The values of substitution energy, distance to the site's neighbours, maximum gap near the Fermi level and change in volume per atom in this table are calculated, not measured. They come from PBE runs in the unnamed plane-wave code for 9 point defects in crystals that contain cadmium.

| crystal | crystal structure | defect | substitution energy (eV) | mean distance to neighbours (Å) | max. gap near the Fermi level (eV) | change in volume (%) |
|---|---|---|---|---|---|---|
| CdS | wurtzite | Ag-doped, cell of 36 atoms | 2.08 | 2.5398 | 1.0 | −0.510 |
| BeCdSn2P4 | I-4 | In-doped, cell of 32 atoms | 0.35 | 2.5590 | 0.7 | −0.157 |
| ZnCd3SeS3 | Pmm2 | As-doped, cell of 32 atoms | 2.25 | 2.5623 | 0.7 | 0.792 |
| MgZnCd4Te6 | Cm | Sb-doped, cell of 36 atoms | 2.15 | 3.0950 | 0.5 | 1.270 |
| Cd2TeSe | R3m | Sb-doped, cell of 28 atoms | 2.14 | 2.9659 | 0.8 | 1.427 |
| GaCd2CuS4 | I-42m | Mg-doped, cell of 40 atoms | −1.12 | 2.4879 | 0.4 | 2.240 |
| MnCd2S3 | P3m1 | Se-doped, cell of 24 atoms | 0.21 | 2.6083 | 0.3 | 1.133 |
| CdSO4 | Pmn2_1 | Ag-doped, cell of 24 atoms | 2.96 | 2.4250 | 2.5 | 0.304 |
| CdHg2Te3 | C2 | Cu-doped, cell of 24 atoms | 0.78 | 2.5358 | 0.6 | −3.872 |

The largest maximum gap near the Fermi level here is 2.5 eV, for Ag-doped CdSO4. The smallest is 0.3 eV, for Se-doped MnCd2S3. Sorting by substitution energy roughly sorts by maximum gap near the Fermi level in the same direction. The match is not exact. As-doped ZnCd3SeS3 and Ag-doped CdS do not fit the tendency. The substitution energy is 2.25 eV for As-doped ZnCd3SeS3 and 2.08 eV for Ag-doped CdS. The maximum gap near the Fermi level is 0.7 eV for As-doped ZnCd3SeS3 and 1.0 eV for Ag-doped CdS, so the maximum gap near the Fermi level of As-doped ZnCd3SeS3 is smaller.